Calculated band gaps of crystals that contain niobium

I have now computed band gaps for 6 crystals that contain niobium with PW91, running GPAW 26.7.0, and the results are collected in the following table. For the structures I used geometries previously relaxed with r2SCAN. I list the mean atomic mass for reference. It comes from the chemical formula, not from the calculations.

```
crystal     structure  mean atomic mass (u)  band gap (eV)
KNb2CuO6          R32                    38            0.3
LaNbO4          P-4m2                    49            1.4
TaNbO5             Cm                    51            2.2
Ti2TaNbRu4     P4/mmm                    97            0.0
NbW3             R-3m                   161            0.0
NbPtIrW          Pmm2                   166            0.0
```

Among the crystals that contain oxygen, 3 in all, the band gap averages 1.3 eV, against 0.0 eV for the others. On the whole, a smaller band gap is mostly found in the crystals whose mean atomic mass is higher. The trend does not hold for TaNbO5 and KNb2CuO6. Although the mean atomic mass of TaNbO5 is higher (51 u compared with 38 u), its band gap of 2.2 eV is larger than the 0.3 eV of KNb2CuO6. The band gaps here come from PW91, which usually gives values smaller than measured ones. These results do not establish that all of the crystals can be made. Some of them exist so far only on paper.